Calculated distance to the site's neighbours and change in volume per atom for point defects in crystals that contain platinum

Let's start with the table. It has 14 point defects in crystals that contain platinum, and the distance to the site's neighbours and change in volume per atom for each come from calculations with r2SCAN+D3(BJ) in VASP.

```
crystal    crystal structure                      defect  mean distance to neighbours (Å)  change in volume (%)
PtPBr                   P3m1   C-doped, cell of 27 atoms                           2.0255                -2.119
ZrPtTeSe3               P3m1   S-doped, cell of 24 atoms                           2.4033                -1.841
PtS2               CdI2 type                       25% V                           2.3947                -1.617
PtSeS                   P3m1                    16.7% Sb                           2.6183                -0.593
Pt5Te2Se8               P3m1  Sb-doped, cell of 45 atoms                           2.6412                -0.464
Pt3TeSe5                P3m1                      20% Cl                           2.6193                 0.231
Pt4Se5S3                P3m1  Cl-doped, cell of 36 atoms                           2.5744                 0.291
TiPt3Se7S                 Pm                    7.14% Br                           2.6549                 0.303
Pt2SnSe6               P-3m1                    12.5% In                           2.7051                 0.477
Pt2TeSe3                P3m1                     8.33% I                           2.7429                 2.529
PtSnSe2S2               P3m1                      25% Bi                           2.7605                 3.006
Pt2Se3S                   Pm                    12.5% Sb                           2.6544                 3.063
PtSe2              CdI2 type  Sb-doped, cell of 27 atoms                           2.6804                 3.527
HfPtTeSe3                 Pm                     16.7% I                           2.8469                 4.927
```

For change in volume per atom, the two ends are HfPtTeSe3 with 16.7% I at 4.927 % and C-doped PtPBr at -2.119 %. So change in volume per atom and distance to the site's neighbours tend to rise together, and a larger change in volume per atom generally means a larger distance to the site's neighbours. If you compare Pt2Se3S with 12.5% Sb with Pt2SnSe6 with 12.5% In, it goes against the trend. Pt2Se3S with 12.5% Sb has the larger change in volume per atom (3.063 % against 0.477 %), and still its distance to the site's neighbours (2.6544 Å) is smaller than that of Pt2SnSe6 with 12.5% In (2.7051 Å). There is another exception in Cl-doped Pt4Se5S3 and Sb-doped Pt5Te2Se8. Of the two, Cl-doped Pt4Se5S3 has the larger change in volume per atom, 0.291 % against -0.464 %, yet its distance to the site's neighbours is smaller than that of Sb-doped Pt5Te2Se8: 2.5744 Å compared with 2.6412 Å.